We report the volume per atom and lattice parameter c of 6 crystals of space group P4/mmm that contain sulfur. The values were obtained from PET-MAD-S 1.6+D3(BJ) calculations in UPET.

```
crystal	volume per atom (Å³)	c (Å)
Mg2SO	13.628	4.7283
BaTiSO2	15.841	4.7735
CaTiSO2	14.462	4.8626
LiSbS2	19.535	5.2391
TiPbSO2	15.091	4.8702
Na4SeS	23.670	6.5816
```

Of all crystals listed, Na4SeS has the largest lattice parameter c (6.5816 Å), while Mg2SO has the smallest lattice parameter c (4.7283 Å). In most cases, the crystals with the larger volume per atom also have the larger lattice parameter c. The tendency does not hold for BaTiSO2 and CaTiSO2. Although BaTiSO2 has a larger volume per atom, 15.841 Å³ compared with 14.462 Å³, its lattice parameter c of 4.7735 Å is smaller than the 4.8626 Å of CaTiSO2. Separating the 3 crystals that contain titanium from the rest gives mean lattice parameter c values of 4.8354 Å and 5.5163 Å, respectively.